## Calculated density of states near the Fermi level and work function of films that contain sulfur

The calculations covered 9 films that contain sulfur. They were done in Quantum ESPRESSO with PBE. The table records the density of states near the Fermi level and work function for each. The geometries came from an earlier relaxation with PBEsol.

```
crystal,crystal structure,film,DOS within 0.2 eV of the Fermi level (states/eV per atom),work function (eV)
Ir5S2O8(100),–,"11 Å, S at the surface",0.620,5.338
Ni3S2(0001),R32,14.0 Å,0.712,5.249
Ni2TeS(11-20),–,"8 Å, S at the surface",0.685,5.114
TlNi2S2(101),–,"7 Å, S at the surface",0.921,4.776
MnCdSeS(11-20),R3m,7.6 Å,0.150,4.415
TlNi2SeS(101),–,"7 Å, Se at the surface",0.980,4.348
Mg2HgPbS4(110),–,"11 Å, Pb at the surface",0.084,3.712
ScS(110),rock salt,3.6 Å,1.035,3.097
LaSc2S3(110),–,"11 Å, La at the surface",0.573,2.242
```

Of all the crystals, ScS(110) reached the highest density of states near the Fermi level: 1.035 states/eV per atom. Mg2HgPbS4(110) had the lowest density of states near the Fermi level: 0.084 states/eV per atom. We looked for a link between work function and density of states near the Fermi level. The table showed none that was clear. A similar work function did not mean a similar density of states near the Fermi level. MnCdSeS(11-20) and TlNi2SeS(101) had work function values of 4.415 eV and 4.348 eV, but density of states near the Fermi level values of 0.150 states/eV per atom and 0.980 states/eV per atom. The 4 crystals that contain nickel had a mean density of states near the Fermi level of 0.825 states/eV per atom. The others averaged 0.492 states/eV per atom.